Each of the 13 aluminium-doped crystals that contain oxygen in the table was calculated with PBEsol in the unnamed plane-wave code, and the columns give the resulting distance to the site's neighbours, maximum gap near the Fermi level, substitution energy and change in volume per atom.

| crystal | crystal structure | defect | mean distance to neighbours (Å) | max. gap near the Fermi level (eV) | substitution energy (eV) | change in volume (%) |
|---|---|---|---|---|---|---|
| GeSnO4 | Pc | Al-doped, cell of 24 atoms | 1.750 | 2.4 | -0.589 | 4.940 |
| YScSi2O7 | C2 | Al-doped, cell of 33 atoms | 1.754 | 4.7 | 2.723 | 1.750 |
| MgZnO2 | P3m1 | Al-doped, cell of 32 atoms | 1.808 | 1.4 | -2.429 | 0.115 |
| Ga3InCu4O8 | P2/m | Al-doped, cell of 32 atoms | 1.957 | 0.8 | -2.689 | -1.017 |
| ZnGa2O4 | spinel | Al-doped, cell of 28 atoms | 1.836 | 2.3 | -1.419 | 0.662 |
| SiGeSn2O8 | Imm2 | Al-doped, cell of 48 atoms | 1.921 | 1.9 | -1.970 | -1.739 |
| MgZn4CdO6 | Cm | Al-doped, cell of 24 atoms | 1.818 | 0.7 | -2.730 | -0.222 |
| InCuO2 | R-3m | Al-doped, cell of 28 atoms | 1.948 | 0.5 | -3.347 | -4.290 |
| GaAgO2 | Pna2_1 | Al-doped, cell of 32 atoms | 1.771 | 0.2 | -2.806 | -0.703 |
| SiGeN2O | P2_1 | Al-doped, cell of 30 atoms | 1.819 | 3.6 | 1.993 | 2.248 |
| Pt2Bi2O7 | Fd-3m | Al-doped, cell of 44 atoms | 1.959 | 0.7 | -5.776 | -1.344 |
| MgZn7O8 | Amm2 | Al-doped, cell of 32 atoms | 1.803 | 0.9 | -2.847 | -0.056 |
| YGaO3 | Pnma | Al-doped, cell of 40 atoms | 1.931 | 4.2 | -2.974 | -0.853 |

The maximum gap near the Fermi level ranges from 0.2 eV for Al-doped GaAgO2 to 4.7 eV for Al-doped YScSi2O7. As a tendency, the maximum gap near the Fermi level grows with the substitution energy across these crystals. Al-doped MgZnO2 has a higher substitution energy than Al-doped YGaO3 (-2.429 eV against -2.974 eV), yet its maximum gap near the Fermi level is smaller: 1.4 eV against 4.2 eV. Averaged over the 3 crystals that contain silicon, the maximum gap near the Fermi level is 3.4 eV, compared with 1.4 eV for the rest. The energies listed are for neutral defects, where atoms are exchanged with the pure elements.